The table below lists the product of resistivity and mean free path and shear modulus of 11 crystals of the Cu3Au type, all calculated with PBE in VASP.

```
crystal  resistivity × mean free path (×10⁻¹⁶ Ω m²)  shear modulus (GPa)
CuPt3                                          7.11                75.85
Ag3Pt                                         10.66                34.53
Cu3Pd                                          8.20                48.15
CuPd3                                          6.19                50.31
LaSn3                                          9.93                27.44
CoAu3                                          9.37                17.08
NiCu3                                          8.03                50.77
PdIr3                                          3.74               140.47
Pd3Ir                                          4.61                84.40
AlCu3                                          7.11                46.10
YTl3                                          11.91                15.76
```

In most cases, the crystal with the higher shear modulus has the smaller product of resistivity and mean free path. Ag3Pt and CoAu3 go against this. The shear modulus is higher for Ag3Pt (34.53 GPa) than for CoAu3 (17.08 GPa), whereas the product of resistivity and mean free path of Ag3Pt, 10.66 ×10⁻¹⁶ Ω m², is larger than that of CoAu3, 9.37 ×10⁻¹⁶ Ω m². If we take only the 4 crystals that contain palladium, we find a mean product of resistivity and mean free path of 5.69 ×10⁻¹⁶ Ω m², compared with 9.16 ×10⁻¹⁶ Ω m² for all others.